Point defects in crystals that contain tantalum, calculated distance to the site's neighbours, maximum gap near the Fermi level and change in volume per atom

Given below: distance to the site's neighbours, maximum gap near the Fermi level and change in volume per atom of 13 point defects in crystals that contain tantalum. All values were calculated with PBEsol, using the unnamed plane-wave code.

| crystal | crystal structure | defect | mean distance to neighbours (Å) | max. gap near the Fermi level (eV) | change in volume (%) |
|---|---|---|---|---|---|
| Ba5Ta4O15 | P-3m1 | Cs-doped, cell of 24 atoms | 2.90 | 3.0 | 0.827 |
| TaCu3Se4 | P-43m | Sb-doped, cell of 32 atoms | 2.60 | 1.3 | 0.716 |
| TaBiO4 | P-1 | Sb-doped, cell of 24 atoms | 2.43 | 2.8 | 0.118 |
| K2TaSbO6 | Fm-3m | Cl-doped, cell of 40 atoms | 2.31 | 1.8 | 5.245 |
| Mg2TaN3 | C2/m | Zr-doped, cell of 36 atoms | 2.18 | 1.3 | 1.191 |
| LuTa2InO8 | P2 | Hf-doped, cell of 48 atoms | 2.10 | 3.5 | −0.238 |
| Y2TaNbO8 | C2 | F-doped, cell of 24 atoms | 2.09 | 3.2 | 0.513 |
| Ba2LaTaO6 | R-3 | Sn-doped, cell of 40 atoms | 2.07 | 3.6 | 0.442 |
| Ta2O5 | Cmmm | 8.33% Sn | 2.05 | 2.4 | 0.796 |
| ScTaO4 | P2/c | Nb-doped, cell of 24 atoms | 2.00 | 3.8 | −0.061 |
| CaTa4O11 | P6_322 | Nb-doped, cell of 32 atoms | 1.99 | 3.4 | −0.001 |
| LiTaO3 | R3c | 25% Ga | 1.97 | 3.8 | −0.768 |
| YTaO4 | C2/c | Mo-doped, cell of 24 atoms | 1.88 | 2.5 | −0.172 |

The change in volume per atom tends to be smaller where the maximum gap near the Fermi level is larger. Counterexample: Sn-doped Ba2LaTaO6 and Mo-doped YTaO4. Maximum gap near the Fermi level: 3.6 eV and 2.5 eV. Change in volume per atom: 0.442 % and −0.172 %. So Sn-doped Ba2LaTaO6 has the larger maximum gap near the Fermi level and yet the larger change in volume per atom.